**Surface energy, electron affinity, mean nearest-neighbour distance and minimum direct gap of films that contain aluminium**

The table lists the surface energy, electron affinity, mean nearest-neighbour distance and minimum direct gap of 18 films that contain aluminium, which we calculate with PBE in the unnamed plane-wave code.

| crystal | crystal structure | film | surface energy (J/m²) | electron affinity (eV) | mean nearest-neighbour distance (Å) | minimum direct gap (eV) |
|---|---|---|---|---|---|---|
| ScAlIn2N4(010) | Cm | 8.6 Å | 1.31 | 3.8 | 1.9816 | 1.07 |
| AlP(10-10) | wurtzite | 6.7 Å | 0.77 | 3.9 | 2.3152 | 2.14 |
| Sc2AlN3(110) | I4/mmm | 4.4 Å | 1.04 | 2.4 | 2.0532 | 1.12 |
| Al2InAs3(010) | Imm2 | 18.7 Å | 0.70 | 4.2 | 2.4983 | 1.11 |
| AlBN2(010) | Pmc2_1 | 10.1 Å | 2.71 | 3.1 | 1.6643 | 2.21 |
| Al2Ga2InAs2P3(010) | Cm | 8.0 Å | 0.65 | 4.0 | 2.3999 | 1.47 |
| Al2PN(11-20) | P3m1 | 10.5 Å | 0.17 | 4.1 | 1.9896 | 0.97 |
| GaAlN2(11-20) | P3m1 | 6.3 Å | 1.88 | 3.7 | 1.8534 | 2.16 |
| AlBAs2(11-20) | R3m | 9.3 Å | 0.52 | 4.5 | 2.1631 | 0.87 |
| AlInSbAs(11-20) | P3m1 | 10.9 Å | 0.42 | 4.1 | 2.5678 | 0.82 |
| Al5InN6(10-10) | P31m | 9.6 Å | 2.07 | 3.7 | 1.8752 | 2.36 |
| AlAs(110) | zinc blende | 4.1 Å | 0.57 | 3.7 | 2.4112 | 2.13 |
| AlGaIn3As3N2(010) | Cm | 3.9 Å | 0.32 | 3.6 | 2.1273 | 1.99 |
| Sc3Al2N5(100) | C2/m | 13.9 Å | 1.74 | 3.5 | 2.0390 | 1.24 |
| YAlO3(11-20) | R-3c | 5.3 Å | 1.11 | 2.3 | 1.9272 | 3.95 |
| Y2ScAlO6(11-20) | P-6m2 | 3.5 Å | 0.89 | 2.4 | 1.9586 | 3.58 |
| ScAl3Ga2N6(010) | C2/m | 13.4 Å | 2.56 | 4.5 | 2.0087 | 0.44 |
| AlInP2(11-20) | R3m | 16.2 Å | 0.67 | 4.1 | 2.4152 | 1.52 |

- A larger minimum direct gap largely goes together with a smaller electron affinity, though not for every pair of crystals.
- The tendency does not hold for AlP(10-10) and Sc2AlN3(110). With a minimum direct gap of 2.14 eV, AlP(10-10) exceeds Sc2AlN3(110) (1.12 eV) in this respect, but its electron affinity of 3.9 eV is larger than that of Sc2AlN3(110), which is 2.4 eV.
- Although the minimum direct gap of Sc2AlN3(110) (1.12 eV) is close to that of Al2InAs3(010) (1.11 eV), the two differ clearly in electron affinity, with 2.4 eV and 4.2 eV.